Calculated maximum zone-centre phonon frequency without LO shift, Debye temperature, shear modulus and volume per atom are given for 11 crystals of space group Pmm2, using PET-OMat-S as implemented in UPET 0.3.1.

```
crystal       max. phonon at Γ, no LO shift (cm⁻¹)  elastic Debye temperature (K)  shear modulus (GPa)  volume per atom (Å³)
TaMoN2                                      618.83                            598                187.8                  10.6
PtIrW2                                      185.22                            373                160.0                  15.3
CoNiPtRu                                    234.94                            403                108.8                  12.8
MnFe2Ni4Pt                                  270.51                            391                 74.8                  12.1
MnCoPdPt5                                   205.56                            282                 72.5                  14.8
Fe2NiPd                                     256.65                            364                 58.8                  12.6
Cu4AuPd3                                    226.05                            280                 46.2                  14.0
Al4As3P                                     404.94                            411                 41.1                  22.8
ZnSnAsP                                     301.25                            301                 34.3                  24.7
Ga4BiSbAs2                                  224.02                            247                 29.1                  27.7
Mg2Cd2Te2SeS                                290.91                            195                 14.4                  30.6
```

Shear moduli range from 14.4 GPa for Mg2Cd2Te2SeS to 187.8 GPa for TaMoN2. A larger volume per atom mostly goes with a lower shear modulus, though not in every case. An exception is PtIrW2, whose volume per atom of 15.3 Å³ exceeds that of Fe2NiPd (12.6 Å³), yet whose shear modulus (160.0 GPa) is higher than that of Fe2NiPd (58.8 GPa). Crystals that contain arsenic (3 in total) have a mean shear modulus of 34.8 GPa, against 90.4 GPa for the others.